Change in volume per atom and distance to the site's neighbours for a set of carbon-doped crystals

Using LDA in the unnamed plane-wave code, we obtain the change in volume per atom and distance to the site's neighbours of 8 carbon-doped crystals. The table below lists the results.

```
crystal	crystal structure	defect	change in volume (%)	mean distance to neighbours (Å)
Sc3InN4	Cmmm	C-doped, cell of 32 atoms	0.716	2.25
Ga5AsP2N2	R3m	C-doped, cell of 30 atoms	-0.356	2.04
YSc2In2N5	Imm2	C-doped, cell of 30 atoms	0.671	2.28
Al2AsP	P3m1	C-doped, cell of 48 atoms	-2.201	2.01
H4NF	P6_3mc	C-doped, cell of 36 atoms	5.476	1.21
WMoN2	P3m1	C-doped, cell of 32 atoms	0.224	2.14
GaAlAs2	P-4m2	C-doped, cell of 32 atoms	-3.945	1.99
GdCo3B2	P6/mmm	C-doped, cell of 36 atoms	-0.426	1.98
```

The distance to the site's neighbours ranges from 1.21 Å for C-doped H4NF to 2.28 Å for C-doped YSc2In2N5. In this table, the distance to the site's neighbours does not follow the change in volume per atom in any clear way.